## Maximum atomic spin moments of crystals of space group P-6m2

The values below are calculated, not measured. They give the maximum atomic spin moments of 6 crystals of space group P-6m2, from LDA runs in VASP 6.6.1. We did not relax the structures again. They had been relaxed with rVV10 before. Note one point about the mean atomic mass. It is taken from the formula, not calculated.

| crystal | mean atomic mass (u) | max. spin moment of an atom (μB) |
|---|---|---|
| VFeSe2S2 | 54.81 | 1.69 |
| NbFeSe2S2 | 61.80 | 1.55 |
| FeSbSe2S2 | 66.61 | 1.90 |
| TaFeSe2S2 | 76.48 | 1.54 |
| ReMoSe4 | 99.67 | 0.00 |
| ReMoTe4 | 132.09 | 0.00 |

In most cases, a crystal with a higher mean atomic mass has a smaller maximum atomic spin moment. This is a tendency, not a law. VFeSe2S2 and FeSbSe2S2 are a counterexample. With 66.61 u against 54.81 u, FeSbSe2S2 has the higher mean atomic mass. But its maximum atomic spin moment is larger: 1.90 μB, against 1.69 μB for VFeSe2S2.